We ran PBEsol calculations in the unnamed code on 13 crystals that contain lithium, and the table shows the resulting density, band gap and mean nearest-neighbour distance.

```
crystal            density (g/cm³)  band gap (eV)  mean nearest-neighbour distance (Å)
LiAuSb (P4/nmm)                8.3           0.00                                2.768
ThLi2N2 (P-3)                  7.1           2.11                                2.104
LiInO2 (R-3m)                  5.9           2.35                                2.204
LiAgB2Te4 (I-4)                5.8           1.36                                2.387
LiIn (P4/mmm)                  5.4           0.00                                2.895
Cs2LiLaF6 (Fm-3m)              4.9           6.78                                2.372
Li2AgHF2 (P-3m1)               4.5           0.00                                2.083
Li2CuAgS2 (P-4m2)              4.4           0.17                                2.450
NaLiSe2 (P-6m2)                3.6           0.27                                2.654
NaLiC2 (Imm2)                  1.5           3.33                                1.819
NaLiH4N2 (Fdd2)                1.4           2.17                                1.336
LiMg (Cmme)                    1.3           0.00                                2.915
LiH2N (Fddd)                   1.2           3.22                                1.286
```

As a rule of thumb for this table, a larger band gap goes along with a smaller mean nearest-neighbour distance, though not in every case. LiAgB2Te4 and Li2AgHF2 break the pattern: LiAgB2Te4 has the larger band gap of the two (1.36 eV versus 0.00 eV), and still its mean nearest-neighbour distance (2.387 Å) is larger than that of Li2AgHF2 (2.083 Å). Looking at the mean nearest-neighbour distance, the values span from 1.286 Å for LiH2N to 2.915 Å for LiMg.